# Elastic constant C12 and mean nearest-neighbour distance for a set of crystals that contain sulfur

The table lists the elastic constant C12 and mean nearest-neighbour distance of 10 crystals that contain sulfur. All values were calculated with PET-OMat-S in UPET. Whether each of these crystals can be made is not shown by the calculations. Some are known only in theory.

```json
[
  {"crystal": "AuSbS2 (R-3m)", "C12 (GPa)": 77, "mean nearest-neighbour distance (Å)": 2.7494},
  {"crystal": "Ba2SbAsS6 (Fm-3m)", "C12 (GPa)": 31, "mean nearest-neighbour distance (Å)": 2.6796},
  {"crystal": "MnZnSeS (R3m)", "C12 (GPa)": 47, "mean nearest-neighbour distance (Å)": 2.6117},
  {"crystal": "ScS (rock salt)", "C12 (GPa)": 36, "mean nearest-neighbour distance (Å)": 2.6107},
  {"crystal": "Cd2Hg2TeS3 (P3m1)", "C12 (GPa)": 36, "mean nearest-neighbour distance (Å)": 2.6088},
  {"crystal": "MgPbSeS (P3m1)", "C12 (GPa)": 29, "mean nearest-neighbour distance (Å)": 2.6042},
  {"crystal": "Zn4As2S (P4/mmm)", "C12 (GPa)": 23, "mean nearest-neighbour distance (Å)": 2.5650},
  {"crystal": "Mg3HgS4 (P3m1)", "C12 (GPa)": 45, "mean nearest-neighbour distance (Å)": 2.4846},
  {"crystal": "CrCuS2 (P-3m1)", "C12 (GPa)": 58, "mean nearest-neighbour distance (Å)": 2.4562},
  {"crystal": "CuBS2 (R3m)", "C12 (GPa)": 102, "mean nearest-neighbour distance (Å)": 1.9739}
]
```

The elastic constant C12 is highest for CuBS2, with 102 GPa. It is lowest for Zn4As2S, with 23 GPa. In this set, the mean nearest-neighbour distance does not follow the elastic constant C12 in any clear way.